We list 10 films that contain nickel in the table below. Each row shows the density of states near the Fermi level and maximum atomic spin moment of one crystal. These values were computed with PBE in SIESTA. Before these calculations, the structures were relaxed with another method. That method was PBEsol.

```
crystal          crystal structure    film  DOS within 0.2 eV of the Fermi level (states/eV per atom)  max. spin moment of an atom (μB)
FeNi(10-10)                   R-3m   5.7 Å                                                        1.1                              3.00
FeCoNi(010)                   Imm2   3.5 Å                                                        1.5                              2.90
Fe5Ni(010)                    Cmmm   5.9 Å                                                        0.9                              2.83
Fe5Ni2(100)                   C2/m   8.2 Å                                                        1.0                              2.71
Co2Ni2Pt(11-20)                R3m   5.1 Å                                                        1.3                              1.95
CoNiCu(100)                   I4mm   4.9 Å                                                        1.3                              1.89
Co2NiPd(110)                  Pmmm   4.2 Å                                                        1.2                              1.86
Ni2Pt(10-11)                 P-3m1  10.7 Å                                                        1.6                              0.82
Ni2Cu(100)                  I4/mmm   4.9 Å                                                        1.6                              0.67
NiAg(110)                CsCl type   4.2 Å                                                        1.7                              0.55
```

Crystals with a larger maximum atomic spin moment mostly have a lower density of states near the Fermi level. FeCoNi(010) and Co2NiPd(110) go against this tendency. The maximum atomic spin moment of FeCoNi(010) is larger, at 2.90 μB against 1.86 μB. Yet its density of states near the Fermi level is higher, at 1.5 states/eV per atom against 1.2 states/eV per atom.